### Density, formation energy and minimum direct gap across crystals that contain potassium

We ran PBEsol in VASP on 13 crystals that contain potassium. What came out is the density, formation energy and minimum direct gap you see in the table. The mean atomic mass is just the formula, worked out. No calculation needed.

```
crystal    structure  mean atomic mass (u)  density (g/cm³)  formation energy (eV/atom)  minimum direct gap (eV)
K2LuCuI6       Fm-3m                107.81              4.8                      -1.244                      1.7
KLuHf2Se6       Amm2                104.49              6.2                      -1.206                      0.8
KTlO            C2/m                 86.49              6.2                      -1.006                      1.7
KHf2BiO6       I-42m                 70.11              8.8                      -2.756                      2.4
KSe3Cl           R3m                 62.29              3.4                      -0.402                      1.0
K2LiAs      P6_3/mmc                 40.01              2.3                      -0.414                      0.4
K2NaGaCl6      Fm-3m                 38.36              2.5                      -1.623                      2.9
KLiI2O8         R-3m                 35.65              3.7                      -0.733                      2.0
KLiSb2F12       R-3m                 32.35              2.9                      -2.560                      5.0
KBrF6            R-3                 29.12              3.2                      -1.601                      3.9
KHCl2         I4/mcm                 27.75              2.0                      -1.323                      5.5
K4TiCO6           C2                 26.02              2.6                      -2.036                      3.7
KMgScH6        P-6m2                 12.71              2.2                      -0.195                      1.1
```

Which crystal has the largest minimum direct gap? That's KHCl2, at 5.5 eV. The smallest belongs to K2LiAs, at 0.4 eV. Put the formation energy next to the minimum direct gap. Mostly, when one goes up, the other goes down. Here's an exception. The formation energy of KHCl2, -1.323 eV/atom, is higher than the -2.756 eV/atom of KHf2BiO6. Even so, the minimum direct gap of KHCl2 is larger: 5.5 eV, where KHf2BiO6 has 2.4 eV.